## Crystals of space group R3m: mean nearest-neighbour distance and elastic constant C33

Here we look at 16 crystals of space group R3m. For each one, PET-OMAD-S calculations in UPET gave the mean nearest-neighbour distance and elastic constant C33 shown in the table.

```
crystal,mean nearest-neighbour distance (Å),C33 (GPa)
Si5Ge2Sn3,2.46,117
AlGa3P3N,2.13,198
Li2CdGe2Sn,2.64,73
AuSbTeSe,2.83,87
Cd2PCl,2.52,35
AlGa2In2P5,2.41,144
AlIn4As3N2,2.33,154
InAlSb2,2.70,92
Ge11Sn3,2.50,108
TaSiGeC,2.05,212
ZnGa4As4S,2.41,130
AlCdPS,2.36,137
Si2Ge3Sn2C,2.27,153
AgAuSn,2.83,150
Mg5Te3Se2,2.66,59
VGaGeC,2.08,213
```

Compare the mean nearest-neighbour distance and elastic constant C33 columns: a larger mean nearest-neighbour distance tends to go with a lower elastic constant C33. Not every pair follows this. For AgAuSn and Ge11Sn3 the mean nearest-neighbour distance is 2.83 Å and 2.50 Å, and the elastic constant C33 is 150 GPa and 108 GPa, so AgAuSn has the larger mean nearest-neighbour distance but the higher elastic constant C33. A similar mean nearest-neighbour distance does not mean a similar elastic constant C33. Cd2PCl and Ge11Sn3 have a mean nearest-neighbour distance of 2.52 Å and 2.50 Å, but an elastic constant C33 of 35 GPa and 108 GPa.